### Calculated band gap and effective electron mass of crystals that contain gallium

For 17 crystals that contain gallium, the table gives the band gap and effective electron mass as calculated with optB88-vdW in VASP. All crystal structures were relaxed beforehand with PBEsol. Mean atomic masses are taken from the formulas, not from the calculations.

| crystal | structure | mean atomic mass (u) | band gap (eV) | electron mass (mₑ) |
|---|---|---|---|---|
| Ga2InBiO6 | R3 | 55.9 | 1.659 | 0.43 |
| YAl3Ga3InN8 | Pm | 37.9 | 1.972 | 0.23 |
| LuAl2GaO6 | C2/m | 39.5 | 3.802 | 0.39 |
| ScGa3O6 | R-3 | 35.0 | 3.546 | 0.35 |
| ScGaCu2O4 | P-6m2 | 38.2 | 1.076 | 0.59 |
| Sc2AlGaO6 | P-6m2 | 28.3 | 3.266 | 0.58 |
| GaAgO2 | P6_3/mmc | 52.4 | 0.805 | 0.34 |
| Ga2SiGeO7 | Cm | 32.0 | 2.840 | 0.33 |
| Ga2Tl2Te3Se | Fmm2 | 126.2 | 0.335 | 0.37 |
| YAl2Ga2InN6 | Cm | 40.1 | 1.656 | 0.20 |
| ScGaO3 | C2/m | 32.5 | 4.085 | 1.19 |
| AlGa2InO6 | R3 | 37.7 | 2.770 | 0.26 |
| YAlGaN3 | Cm | 37.9 | 1.857 | 0.24 |
| Ga2Te5 | I4/m | 111.1 | 0.710 | 0.16 |
| GaCuO2 | P6_3/mmc | 41.3 | 1.075 | 0.47 |
| Y2Al3Ga3N8 | Pm | 36.2 | 2.366 | 0.26 |
| ScGaCu2O4 | P-3m1 | 38.2 | 1.186 | 0.48 |

The band gap is largest for ScGaO3 (4.085 eV) and smallest for Ga2Tl2Te3Se (0.335 eV). Crystals with a higher mean atomic mass tend to have a smaller band gap. Compared with Y2Al3Ga3N8, LuAl2GaO6 has the higher mean atomic mass (39.5 u against 36.2 u), yet its band gap is larger, at 3.802 eV against 2.366 eV.